All values of formation energy, minimum direct gap and mean nearest-neighbour distance in the table refer to 7 crystals of space group P3m1 that contain oxygen and were computed with VASP 6.6.1 at the PBEsol level.

| crystal | formation energy (eV/atom) | minimum direct gap (eV) | mean nearest-neighbour distance (Å) |
|---|---|---|---|
| La3YO6 | -3.5328 | 3.9 | 2.358 |
| La2YSc3O9 | -3.4491 | 3.1 | 2.211 |
| LaYSc2O6 | -3.4811 | 3.4 | 2.201 |
| MgSnO2 | -1.7822 | 1.2 | 2.067 |
| CaMgO2 | -2.7142 | 2.9 | 2.044 |
| LaAl3O6 | -2.7313 | 2.5 | 1.914 |
| ZrSiGe2O8 | -2.3199 | 3.2 | 1.698 |

Among the crystals in the table, La3YO6 has the largest mean nearest-neighbour distance (2.358 Å), whereas ZrSiGe2O8 has the smallest (1.698 Å). In general, a higher formation energy goes along with a smaller mean nearest-neighbour distance in this set. Not all pairs follow the trend. For MgSnO2, the formation energy is higher than for LaAl3O6 (-1.7822 eV/atom against -2.7313 eV/atom), while the mean nearest-neighbour distance of MgSnO2 (2.067 Å) is larger than that of LaAl3O6 (1.914 Å).